The following data cover 8 crystals that contain silicon. Their density of states near the Fermi level and Fermi velocity were calculated with PBE, using FLEUR. The structures used had previously been relaxed with PBEsol. The mean atomic mass requires no calculation, being determined by the formula.

\begin{tabular}{lrrrr}
\hline
crystal & structure & DOS within 0.2 eV of the Fermi level (states/eV per atom) & mean Fermi velocity (×10⁵ m/s) & mean atomic mass (u) \\
\hline
Ti2NiSi & I-4m2 & 0.96 & 2.1 & 45.63 \\
RuSi & WC type & 0.58 & 6.5 & 64.58 \\
TiTaSi2 & Pmm2 & 0.55 & 4.9 & 71.25 \\
CoSi & NiAs type & 0.49 & 5.4 & 43.51 \\
GaSi & I-4m2 & 0.43 & 11.6 & 48.90 \\
NbSi2 & I4/mmm & 0.31 & 6.7 & 49.69 \\
Ni2SiGe & Pmm2 & 0.31 & 5.8 & 54.53 \\
Si3C & R3m & 0.23 & 8.1 & 24.07 \\
\hline
\end{tabular}

The values of density of states near the Fermi level span the interval between Si3C, with 0.23 states/eV per atom, and Ti2NiSi, with 0.96 states/eV per atom. The Fermi velocities and densities of states near the Fermi level broadly run in opposite directions: crystals with a higher Fermi velocity mostly show a lower density of states near the Fermi level. Compare RuSi with CoSi: the Fermi velocity is 6.5 ×10⁵ m/s for RuSi and 5.4 ×10⁵ m/s for CoSi, so higher for RuSi, whereas the density of states near the Fermi level of RuSi, 0.58 states/eV per atom, is higher than that of CoSi, 0.49 states/eV per atom.